**Table of minimum direct gap, density and mean nearest-neighbour distance for crystals of space group P3m1 that contain germanium**

Here are 12 crystals of space group P3m1 that contain germanium. The columns show minimum direct gap, density and mean nearest-neighbour distance. These are calculated values. The method is PBEsol, and the program is VASP. The atomic mass column needs no calculation. The formula fixes it.

| crystal | minimum direct gap (eV) | density (g/cm³) | mean atomic mass (u) | mean nearest-neighbour distance (Å) |
|---|---|---|---|---|
| GePb2Te3 | 0.51 | 7.799 | 144.97 | 3.0713 |
| Sr3GeTe | 0.40 | 4.363 | 92.62 | 3.2329 |
| Sr3GeSe | 0.52 | 4.097 | 82.89 | 3.1011 |
| SrGaGeH | 0.42 | 5.160 | 57.75 | 2.1099 |
| SiGeSn4O8 | 1.37 | 5.228 | 50.25 | 1.9408 |
| ZrHfGeO6 | 2.27 | 7.936 | 48.70 | 2.0996 |
| MgGeAsN | 0.98 | 4.312 | 46.47 | 2.0514 |
| Si7Ge | 0.79 | 2.749 | 33.65 | 2.3582 |
| Si11Ge | 0.84 | 2.609 | 31.80 | 2.3552 |
| Si15Ge | 0.86 | 2.538 | 30.87 | 2.3537 |
| Mg4GeSnO8 | 2.63 | 4.281 | 29.75 | 1.9081 |
| TiSi2GeO8 | 4.61 | 2.147 | 25.39 | 1.6658 |

Sr3GeTe has the largest mean nearest-neighbour distance in the table, at 3.2329 Å. TiSi2GeO8 has the smallest, at 1.6658 Å. Compare the minimum direct gap with the mean nearest-neighbour distance. Crystals with a larger minimum direct gap mostly have a smaller mean nearest-neighbour distance. This is a tendency, not a rule. Not every pair fits. Si7Ge has the larger minimum direct gap, 0.79 eV compared with 0.42 eV for SrGaGeH. Its mean nearest-neighbour distance, 2.3582 Å, is larger than the 2.1099 Å of SrGaGeH.